Sheets that contain bismuth compared by energy above the bulk and band gap

For 11 sheets that contain bismuth, the energy above the bulk and band gap were calculated with r2SCAN+D3(BJ) in GPAW, and the results are collected below.

```
crystal               form  energy above the bulk (J/m²)  band gap (eV)
BiSb3Te3S3    single layer                          0.30          0.914
Bi3SbTeSe3S2      2 layers                          0.33          0.516
Tl2Pt4Bi3I3       2 layers                          0.45          0.796
BiSbS2I2          2 layers                          0.39          1.949
BiIO              2 layers                          0.28          1.921
AgBiPCl           2 layers                          1.29          0.000
BiI3              2 layers                          0.18          2.824
BiSb3Se6          2 layers                          0.32          0.578
GeSnBi4Te8    single layer                          0.32          0.424
Bi2Sb4Te3Se6      2 layers                          0.31          0.810
In2BiAs           3 layers                          0.60          0.000
```

Crystals with a higher energy above the bulk tend to have a smaller band gap. Not every pair fits, however. Compared with GeSnBi4Te8, Tl2Pt4Bi3I3 has the higher energy above the bulk, 0.45 J/m² against 0.32 J/m², and still its band gap of 0.796 eV is larger than the 0.424 eV of GeSnBi4Te8.